Using LAMMPS with EAM, the density and volume per atom were calculated for 15 crystals of two elements, and the table below gives the values. Unlike the other columns, the mean atomic mass is not calculated but follows directly from the formula.

| crystal | density (g/cm³) | mean atomic mass (u) | volume per atom (Å³) |
|---|---|---|---|
| FeNi3 (Pmmm) | 8.697 | 58 | 11.07 |
| FeCo3 (Pmmm) | 8.600 | 58 | 11.23 |
| Fe3Co2 (I4/mmm) | 8.291 | 57 | 11.43 |
| Fe4Co (I4/m) | 8.100 | 56 | 11.57 |
| Cu6Pt (R-3m) | 11.274 | 82 | 12.13 |
| FeMo (P4/mmm) | 9.155 | 76 | 13.77 |
| FeMo2 (P-3m1) | 9.531 | 83 | 14.39 |
| Pd2Pt (P-3m1) | 15.385 | 136 | 14.68 |
| NiAg2 (Immm) | 9.844 | 91 | 15.43 |
| AgPt (P-3m1) | 15.919 | 151 | 15.80 |
| Ag2Au7 (P-31m) | 17.446 | 177 | 16.86 |
| AlAg4 (R-3m) | 9.009 | 92 | 16.90 |
| AgAu3 (P-3m1) | 17.128 | 175 | 16.94 |
| TiAu (Pmma) | 11.343 | 122 | 17.92 |
| MgAg3 (Cu3Au type) | 7.948 | 87 | 18.17 |

In most cases, a crystal with a larger volume per atom also has a higher mean atomic mass. Compared with AgPt, MgAg3 has the larger volume per atom (18.17 Å³ against 15.80 Å³). Even so, its mean atomic mass is lower: 87 u against 151 u. In the comparison of TiAu with Ag2Au7, the tendency is broken once more. Here TiAu has the larger volume per atom of the two, at 17.92 Å³ against 16.86 Å³, whereas its mean atomic mass of 122 u is lower than the 177 u of Ag2Au7. A mean volume per atom of 11.41 Å³ is found for the 3 crystals that contain cobalt, compared with 15.34 Å³ for the others. For AlAg4, the volume per atom is 16.90 Å³ and the mean atomic mass is 92 u. For AgAu3, the volume per atom is nearly the same at 16.94 Å³, while the mean atomic mass is clearly different at 175 u.